Calculated minimum direct gaps for a set of crystals of space group P-3m1 that contain nitrogen

Tabulated are calculated minimum direct gaps (r2SCAN, VASP 6.6.1) for 7 crystals of space group P-3m1 that contain nitrogen. Structures were relaxed beforehand with PBEsol. The mean atomic mass is not a calculated result but follows from the formula.

```
crystal  minimum direct gap (eV)  mean atomic mass (u)
Y2AlN3                       1.9                 41.14
Sc2GaN3                      2.4                 33.61
LuSc2N3                      1.2                 51.15
ScGaN2                       1.4                 35.67
AlGa2N3                      3.2                 34.74
YIn2N3                       1.5                 60.09
Li2ZrN2                      2.8                 26.62
```

Among these crystals, AlGa2N3 shows the largest minimum direct gap and LuSc2N3 the smallest, with 3.2 eV and 1.2 eV. Mean atomic mass and minimum direct gap tend to move in opposite directions across the table. The trend does not hold for Y2AlN3 and ScGaN2: with a higher mean atomic mass (41.14 u against 35.67 u), Y2AlN3 has a larger minimum direct gap (1.9 eV against 1.4 eV).